The table below lists the distance to the site's neighbours and change in volume per atom of 12 chlorine-doped crystals that contain oxygen. All values were calculated with SevenNet-0 in SevenNet.

```
crystal    crystal structure                                                               defect  mean distance to neighbours (Å)  change in volume (%)
SnSiO4                  Cmmm  Cl-doped, +0.8% biaxial strain in the (001) plane, cell of 24 atoms                           2.1210                  8.50
RhO2                P4_2/mnm                                           Cl-doped, cell of 24 atoms                           2.2630                  3.93
Mg3ZnO4                 Pmm2                                           Cl-doped, cell of 32 atoms                           2.3637                  5.11
MgZn3O4                 P3m1                                           Cl-doped, cell of 32 atoms                           2.3917                  4.14
K3Ta2NbO9             P4/mmm                                           Cl-doped, cell of 60 atoms                           2.4230                  1.88
GaInO3                   R-3                                           Cl-doped, cell of 40 atoms                           2.4474                  3.22
YTaO4                   P2/c                                           Cl-doped, cell of 24 atoms                           2.4677                  8.65
Ba2ZrSnO6             P4/mmm                                           Cl-doped, cell of 40 atoms                           2.4814                  3.25
Hf2TiVO8                  Pm                                           Cl-doped, cell of 24 atoms                           2.4837                  0.70
TaAlO4                  C2/m                                           Cl-doped, cell of 36 atoms                           2.4998                  2.76
Ba3Zr2O7              I4/mmm                                           Cl-doped, cell of 24 atoms                           2.7732                  5.46
KO                     P-62m                                           Cl-doped, cell of 36 atoms                           2.8938                  7.35
```

Of all the crystals in the table, Cl-doped YTaO4 had the largest change in volume per atom (8.65 %), and Cl-doped Hf2TiVO8 had the smallest change in volume per atom (0.70 %). Across the table, the distance to the site's neighbours did not follow the change in volume per atom in any clear way.